Calculated mean nearest-neighbour distance and density of crystals that contain aluminium

For 13 crystals that contain aluminium, the mean nearest-neighbour distance and density were calculated with PBEsol using VASP 6.6.1, and the results are given below. The column of mean atomic mass is derived from the formula alone and involves no calculation.

```
crystal              mean nearest-neighbour distance (Å)  density (g/cm³)  mean atomic mass (u)
Sc2AlBN4 (R3m)                                    2.0528             4.23                  23.0
Al3FeCo2Ni2 (I4mm)                                2.4370             6.76                  46.5
Al2Ga2Bi2O9 (Pbam)                                1.8979             6.76                  50.4
AlAs (P4_2/mnm)                                   2.4444             3.52                  51.0
LuTa2AlO8 (Immm)                                  1.9602             8.30                  57.7
Al2Mo4CO (P-3m1)                                  2.3152             7.55                  58.2
Al3InSb2P2 (Fmm2)                                 2.4894             4.05                  62.7
Al3Ga2InAs6 (Pm)                                  2.4672             4.59                  65.4
MgAlInTe2S2 (C2)                                  2.4300             4.08                  69.3
Al5Ni2CuPtIr (Cm)                                 2.4576             8.38                  70.3
AlInBSb3 (Cc)                                     2.4394             5.41                  86.3
Al3InCu2Au2Te8 (C2)                               2.6066             6.25                 108.6
Al2Pt9Ge (P4/mmm)                                 2.7287            17.77                 156.9
```

Of all entries, Al2Pt9Ge has the largest mean nearest-neighbour distance (2.7287 Å) and Al2Ga2Bi2O9 the smallest (1.8979 Å). The mean nearest-neighbour distance and the mean atomic mass tend to rise together: a larger mean nearest-neighbour distance usually goes with a higher mean atomic mass. The tendency does not hold for Al3InSb2P2 and AlInBSb3. Although the mean nearest-neighbour distance of Al3InSb2P2, 2.4894 Å, is larger than that of AlInBSb3, 2.4394 Å, its mean atomic mass of 62.7 u is lower than the 86.3 u of AlInBSb3.